The maximum shift of a host atom, defect formation energy and gap between filled and empty levels shown here for 6 point defects in crystals that contain tellurium are calculated values. The unnamed code was used, with r2SCAN as the method.

```
crystal,crystal structure,defect,max. shift of a host atom (Å),defect formation energy (eV),gap between filled and empty levels (eV)
Sn4TeS7,–,"Sn vacancy (next to 6 S), sheet, cell of 35 atoms",0.8,4.13,1.033
Pb2TeO5,C2/m,"Te-on-Pb antisite (site 2 of 2), cell of 32 atoms",1.1,0.35,1.939
Pb2TeSe,C2/m,"Se vacancy (site 1 of 2), cell of 35 atoms",0.3,2.64,0.187
SnPb4TeSe4,Cm,"Sn-on-Se antisite (site 2 of 4), cell of 30 atoms",0.1,3.00,0.000
ZnBeTeSe,Pmm2,"Te vacancy, cell of 31 atoms",0.8,2.90,2.053
Ge3SnTe3Se,Pm,"Se-on-Te antisite (site 1 of 3), cell of 32 atoms",0.1,-0.17,0.466
```

A mean maximum shift of a host atom of 0.3 Å is found for the 3 crystals that contain tin, compared with 0.7 Å for the rest. In general, the maximum shift of a host atom is larger where the gap between filled and empty levels is larger. This does not hold for every pair. The Te vacancy in ZnBeTeSe has a larger gap between filled and empty levels than the Te-on-Pb antisite in Pb2TeO5 (2.053 eV against 1.939 eV), but a smaller maximum shift of a host atom (0.8 Å against 1.1 Å).

The energies listed are for neutral defects. Atoms removed or added are exchanged with the pure elements.